### Table of maximum shift of a host atom, defect formation energy and outward shift of the neighbours for point defects in crystals that contain aluminium

The table lists the maximum shift of a host atom, defect formation energy and outward shift of the neighbours of 11 point defects in crystals that contain aluminium, all calculated with PET-OMAD-S in UPET.

| crystal | crystal structure | defect | max. shift of a host atom (Å) | defect formation energy (eV) | mean outward shift of neighbours (Å) |
|---|---|---|---|---|---|
| AlGa5P2N4 | P3m1 | Ga vacancy (site 2 of 5), cell of 35 atoms | 0.39 | 4.679 | 0.31 |
| Al2AsP | P-4m2 | Al-on-P antisite, cell of 32 atoms | 0.19 | 4.013 | 0.17 |
| AlPt | CsCl type | Al-on-Pt antisite, cell of 32 atoms | 0.16 | 3.613 | 0.09 |
| NbAlRu2 | Heusler | Nb-on-Al antisite, cell of 32 atoms | 0.03 | 1.771 | 0.00 |
| Ti3Al3Si2C4 | P3m1 | Si vacancy (site 2 of 2), cell of 47 atoms | 0.23 | 1.160 | 0.02 |
| Al2Au | I4/mcm | Al-on-Au antisite, cell of 24 atoms | 0.19 | 1.080 | 0.02 |
| Al5Ni3 | C2/m | Ni vacancy (site 1 of 2), cell of 31 atoms | 0.11 | 1.037 | 0.01 |
| Al10WMo | P312 | W-on-Al antisite (site 3 of 5), cell of 36 atoms | 0.04 | 1.037 | -0.01 |
| Al2Cu | I4/mcm | Cu vacancy, cell of 23 atoms | 0.07 | 0.528 | -0.06 |
| Ti2AlMo | Heusler | Mo-on-Ti antisite, cell of 32 atoms | 0.04 | 0.454 | -0.03 |
| Al2GaSb3 | P3m1 | Ga-on-Al antisite (site 2 of 2), cell of 24 atoms | 0.02 | -0.002 | -0.01 |

The largest outward shift of the neighbours in the table, 0.31 Å, was found for the Ga vacancy in AlGa5P2N4. The smallest, -0.06 Å, was found for the Cu vacancy in Al2Cu. Crystals with a higher defect formation energy mostly had a larger outward shift of the neighbours as well. One counterexample was the Nb-on-Al antisite in NbAlRu2, whose defect formation energy of 1.771 eV was higher than that of the Al-on-Au antisite in Al2Au, at 1.080 eV. Its outward shift of the neighbours, 0.00 Å, was nevertheless smaller than the 0.02 Å found for the Al-on-Au antisite in Al2Au. Only neutral defects were considered, and their energies assumed exchange of atoms with the pure elements.